For 8 crystals that contain germanium, the minimum direct gaps were calculated at the rSCAN level using VASP. The results are collected in the following table. These calculations start from structures relaxed with PBEsol. The mean atomic mass is not a result of the calculations. It follows directly from the chemical formula.

```
crystal	structure	mean atomic mass (u)	minimum direct gap (eV)
TiPtGe	half-Heusler	105	1.982
Ge2SnSe3	P3m1	83	0.239
CeGeO4	I4_1/a	46	1.933
ZrGe2N4	R3m	42	1.312
ZnGeN2	Pna2_1	42	2.341
GeO2	rutile	35	2.259
SiGeO4	F-43m	27	4.993
Si2GeO6	C2	25	5.523
```

At one end of the minimum direct gap range stands Si2GeO6 with 5.523 eV. At the other end stands Ge2SnSe3 with 0.239 eV. A higher mean atomic mass mostly goes with a smaller minimum direct gap in this table. The trend does not hold for every pair. TiPtGe has the higher mean atomic mass (105 u against 42 u), yet its minimum direct gap is larger than that of ZrGe2N4 (1.982 eV against 1.312 eV). The mean minimum direct gap is 3.677 eV over the 4 crystals that contain oxygen and 1.469 eV over the rest.